# Table of change in volume per atom and density of states near the Fermi level for point defects in crystals that contain nitrogen

Below are change in volume per atom and density of states near the Fermi level for 14 point defects in crystals that contain nitrogen. Every value comes from PBE calculations done in the unnamed code.

| crystal | crystal structure | defect | change in volume (%) | DOS within 0.4 eV of the Fermi level (states/eV per atom) |
|---|---|---|---|---|
| Zr4HfC2N3 | R3m | Cl-doped, cell of 30 atoms | 3.057 | 0.285 |
| HfN | rock salt | 3.7% S | 1.707 | 0.306 |
| HfTiN2 | Pmmn | Zr-doped, cell of 32 atoms | 1.593 | 0.340 |
| Ti3Cr2N5 | R-3m | 20% C | 1.352 | 0.434 |
| Zr8CN7 | C2/m | 7.14% B | 1.202 | 0.307 |
| W2MoN3 | R32 | 25% Ta | 0.958 | 0.518 |
| Sc5PN4 | R-3m | C-doped, cell of 40 atoms | 0.590 | 0.160 |
| Zr2Hf3N5 | R-3m | C-doped, cell of 30 atoms | 0.520 | 0.299 |
| HfTiCN | R3m | Zr-doped, cell of 28 atoms | 0.241 | 0.301 |
| Sc6In2CN | Fm-3m | Pb-doped, cell of 40 atoms | 0.084 | 0.382 |
| NbN | WC type | 5.56% C, −0.5% biaxial strain in the (0001) plane | -0.051 | 0.184 |
| NbMoN2 | Pmm2 | W-doped, cell of 32 atoms | -0.354 | 0.424 |
| Hf3TiN4 | C2/m | V-doped, +1.5% biaxial strain in the (010) plane, cell of 32 atoms | -0.664 | 0.398 |
| Nb2CN | R-3m | 25% Ti | -2.828 | 0.357 |

Across these crystals, density of states near the Fermi level and change in volume per atom do not follow each other in any evident way.